# Crystals of space group Cmcm: density, mean nearest-neighbour distance and minimum direct gap

The table lists the density, mean nearest-neighbour distance and minimum direct gap of 14 crystals of space group Cmcm, all calculated with PBEsol in VASP.

| crystal | density (g/cm³) | mean nearest-neighbour distance (Å) | minimum direct gap (eV) |
|---|---|---|---|
| NaH2ClO | 1.8 | 1.49 | 5.133 |
| NaAsF4 | 2.5 | 1.90 | 4.535 |
| Li2SeO4 | 3.4 | 1.76 | 3.681 |
| Y3TaO7 | 6.5 | 2.09 | 3.514 |
| La3NbO7 | 6.4 | 2.15 | 3.033 |
| BaMg2S3 | 3.1 | 2.54 | 2.732 |
| TlCl | 6.9 | 2.95 | 2.143 |
| Na2SnO3 | 4.0 | 2.07 | 2.057 |
| BaWO4 | 7.6 | 2.01 | 2.021 |
| CsAuO2 | 6.2 | 2.24 | 1.824 |
| Ga2O3 | 6.7 | 1.96 | 1.488 |
| CsLuCdTe3 | 6.2 | 3.00 | 1.375 |
| Ag2Se | 7.5 | 2.53 | 0.436 |
| Ag2AuI3 | 7.9 | 2.82 | 0.182 |

Crystals with a larger minimum direct gap tend to have a lower density. Not every pair fits, however. Compared with CsLuCdTe3, TlCl has the larger minimum direct gap, 2.143 eV against 1.375 eV, and still its density of 6.9 g/cm³ is higher than the 6.2 g/cm³ of CsLuCdTe3. Averaged over the 3 crystals that contain sodium, the density comes to 2.8 g/cm³. For the remaining crystals the mean is 6.2 g/cm³.